**Table of mean nearest-neighbour distance and net spin moment per atom for crystals that contain zirconium**

The table below lists the mean nearest-neighbour distance and net spin moment per atom of 16 crystals that contain zirconium, calculated with r2SCAN in the unnamed code.

| crystal | structure | mean nearest-neighbour distance (Å) | net moment per atom (μB) |
|---|---|---|---|
| ZrRuN2 | P4/mmm | 2.22 | 0.108 |
| Sr3Zr2RuO9 | P4/mmm | 2.19 | 0.144 |
| ZrVN2 | Pmm2 | 2.16 | 0.255 |
| ZrRuPb2O6 | Fm-3m | 2.16 | 0.200 |
| Sr2ZrRuO6 | P4/mmm | 2.16 | 0.212 |
| ZrNbV2N4 | P4/mmm | 2.15 | 0.501 |
| Sr3ZrRuO7 | I4mm | 2.15 | 0.179 |
| Sr3ZrTiRuO9 | P3m1 | 2.13 | 0.133 |
| ZrRuN | P4/nmm | 2.13 | 0.198 |
| Sr2ZrRuO6 | I4/m | 2.12 | 0.200 |
| ZrCr2N3 | I4/mmm | 2.07 | 0.956 |
| ZrCoO3 | R-3 | 2.04 | 0.600 |
| ZrMnF6 | Fm-3m | 2.03 | 0.625 |
| ZrCuF6 | Fm-3m | 2.00 | 0.125 |
| Zr2VWO8 | Cmmm | 1.98 | 0.250 |
| ZrHfNbVO8 | I-4 | 1.95 | 0.167 |

The net spin moment per atom does not follow the mean nearest-neighbour distance in any clear way here. The net spin moment per atom ranges from 0.108 μB for ZrRuN2 to 0.956 μB for ZrCr2N3.